Using FLEUR MaX-R8.1 at the LDA level, we obtained the density of states near the Fermi level and Fermi velocity of 7 crystals of space group P4/mmm that contain carbon, as listed below. For the geometries, we relied on an earlier relaxation with PBEsol.

| crystal | DOS within 0.2 eV of the Fermi level (states/eV per atom) | mean Fermi velocity (×10⁵ m/s) |
|---|---|---|
| HfCrCN | 0.67 | 3.091 |
| ZrCrCN | 0.66 | 3.161 |
| TiCrCN | 0.71 | 3.162 |
| ZrVC2 | 0.47 | 4.003 |
| ZrTaC2 | 0.29 | 7.350 |
| TaNbC2 | 0.34 | 8.612 |
| ZrTaCN | 0.32 | 8.853 |

Across the table, Fermi velocity and density of states near the Fermi level broadly move in opposite directions. For TiCrCN and HfCrCN, the trend does not hold: the Fermi velocity is 3.162 ×10⁵ m/s for TiCrCN and 3.091 ×10⁵ m/s for HfCrCN, whereas the density of states near the Fermi level is 0.71 states/eV per atom and 0.67 states/eV per atom, respectively, so the density of states near the Fermi level of TiCrCN is higher. The density of states near the Fermi level shows no steady trend down the group: TiCrCN 0.71 states/eV per atom, ZrCrCN 0.66 states/eV per atom, HfCrCN 0.67 states/eV per atom.